**Computed maximum gap near the Fermi level and maximum atomic spin moment for point defects in crystals that contain oxygen**

Here are the calculated maximum gap near the Fermi level and maximum atomic spin moment of 9 point defects in crystals that contain oxygen. Method: optB86b-vdW, run in VASP. The relaxed structures come from r2SCAN.

<table>
<tr><th>crystal</th><th>crystal structure</th><th>defect</th><th>max. gap near the Fermi level (eV)</th><th>max. spin moment of an atom (μB)</th></tr>
<tr><td>GeO2</td><td>rutile</td><td>Nb-doped, cell of 24 atoms</td><td>1.96</td><td>0.69</td></tr>
<tr><td>K2PO3F</td><td>Pnma</td><td>K vacancy (7-fold site), cell of 27 atoms</td><td>4.84</td><td>0.09</td></tr>
<tr><td>WSnO5</td><td>C2</td><td>In-doped, cell of 28 atoms</td><td>2.17</td><td>0.58</td></tr>
<tr><td>BeO</td><td>wurtzite</td><td>H-doped, cell of 72 atoms</td><td>5.45</td><td>0.13</td></tr>
<tr><td>HfO2</td><td>P4_2/nmc</td><td>Hf vacancy, cell of 23 atoms</td><td>3.40</td><td>0.59</td></tr>
<tr><td>BaO2</td><td>I4/mmm</td><td>far pair of B dopants, cell of 24 atoms</td><td>2.01</td><td>0.13</td></tr>
<tr><td>Mg2HfGeO6</td><td>R3</td><td>Al-doped, cell of 40 atoms</td><td>4.13</td><td>0.12</td></tr>
<tr><td>ZrO2</td><td>P2_1/c</td><td>Cd-doped, cell of 24 atoms</td><td>3.52</td><td>0.36</td></tr>
<tr><td>Al2O3</td><td>R-3c</td><td>Hg-doped, cell of 70 atoms</td><td>4.29</td><td>0.19</td></tr>
</table>

- Crystals with a larger maximum atomic spin moment mostly have a smaller maximum gap near the Fermi level.
- Not all crystals follow this. Cd-doped ZrO2 has a larger maximum atomic spin moment than BaO2 (far pair of B dopants), 0.36 μB against 0.13 μB. Its maximum gap near the Fermi level, 3.52 eV, is still larger than the 2.01 eV of BaO2 (far pair of B dopants).
- H-doped BeO has the largest maximum gap near the Fermi level, at 5.45 eV. Nb-doped GeO2 has the smallest maximum gap near the Fermi level, at 1.96 eV.